Table of in-plane Young's modulus and mean nearest-neighbour distance for sheets that contain iodine

Here are 9 sheets that contain iodine with their in-plane Young's modulus and mean nearest-neighbour distance, calculated with PET-OMAD-S using UPET 0.3.1.

| crystal | in-plane Young's modulus (N/m) | mean nearest-neighbour distance (Å) |
|---|---|---|
| PbI2 | 10 | 3.214 |
| PbIF | 41 | 2.807 |
| CdI2 | 21 | 2.974 |
| LiAlI4 | 22 | 2.757 |
| SnI2 | 13 | 3.159 |
| GeI2 | 20 | 2.976 |
| Zn2PI | 47 | 2.390 |
| CaI2 | 15 | 3.106 |
| HfIN | 145 | 2.430 |

On the whole, the mean nearest-neighbour distance falls as the in-plane Young's modulus rises in this table. PbIF and LiAlI4 go the other way. The in-plane Young's modulus is 41 N/m for PbIF and 22 N/m for LiAlI4, so higher for PbIF, but the mean nearest-neighbour distance of PbIF is larger, 2.807 Å against 2.757 Å.